Here we have 10 crystals that contain gallium. For each one the table gives the shear modulus, density and bulk modulus. These are calculated values, from PET-MAD-S 1.6 runs in UPET 0.3.1.

| crystal | structure | shear modulus (GPa) | density (g/cm³) | bulk modulus (GPa) |
|---|---|---|---|---|
| Al3Ga2InN6 | Cm | 107.44 | 5.0 | 189.5 |
| YSc2AlGaN5 | Cm | 103.46 | 5.1 | 185.0 |
| TiGa6W | C2/m | 69.28 | 9.0 | 122.1 |
| AlGaAu | R-3m | 27.16 | 8.8 | 96.0 |
| AlGa2As2N | P3m1 | 42.94 | 5.0 | 90.2 |
| AlGaIn3As2P3 | Cm | 34.32 | 4.6 | 64.9 |
| Al5Ga3Sb4As4 | Cm | 31.91 | 4.4 | 58.2 |
| Al5GaSb4As2 | Pm | 31.80 | 4.3 | 55.4 |
| BaGaGeF | P4/nmm | 18.76 | 5.6 | 44.5 |
| GaIn2BiSb2 | Imm2 | 22.14 | 6.1 | 40.5 |

Start with the extremes. Al3Ga2InN6 has the highest shear modulus in the table, at 107.44 GPa. BaGaGeF has the lowest, at 18.76 GPa. Now compare shear modulus and bulk modulus. Crystals with a higher shear modulus mostly have a higher bulk modulus as well. This is a tendency, not a strict rule. Here is a case that breaks the rule. AlGaIn3As2P3 has a shear modulus of 34.32 GPa, AlGaAu one of 27.16 GPa. So the shear modulus is higher for AlGaIn3As2P3. Its bulk modulus is 64.9 GPa, though, and that is lower than 96.0 GPa for AlGaAu. Look at the 3 crystals that contain nitrogen. On average their shear modulus is 84.61 GPa. For all the others it is 33.62 GPa.